The elastic constant C13, elastic constant C11, lattice parameter c and elastic constant C12 of crystals of space group P-6 that contain boron

We report the calculated elastic constant C13, elastic constant C11, lattice parameter c and elastic constant C12 of 9 crystals of space group P-6 that contain boron. All values come from PET-OMat-S runs in UPET.

```
crystal   C13 (GPa)  C11 (GPa)  c (Å)  C12 (GPa)
AlPd6BBi     120.29        160  3.156        119
Ti6SiSnB      89.72        233  3.377         82
Sc6SiSnB      59.92        124  3.686         46
Cr6SiSnB     110.55        252  2.982        137
Hf6AlBSb      89.01        214  3.582         60
Hf6SiSnB      97.90        206  3.548         74
Ti6AlBSb      78.92        218  3.401         75
Zr6SiSnB      90.37        185  3.630         74
Mn6AlBSb      76.50        166  3.099         86
```

- With 3.686 Å, Sc6SiSnB shows the largest lattice parameter c. Cr6SiSnB shows the smallest, with 2.982 Å.
- In most cases, the elastic constant C12 is lower where the lattice parameter c is larger.
- AlPd6BBi departs from this trend: its lattice parameter c of 3.156 Å exceeds the 3.099 Å of Mn6AlBSb, yet its elastic constant C12 of 119 GPa is higher than the 86 GPa of Mn6AlBSb.
- Along the series Ti6SiSnB 3.377 Å, Zr6SiSnB 3.630 Å, Hf6SiSnB 3.548 Å, where one element moves down its group, the lattice parameter c does not change monotonically.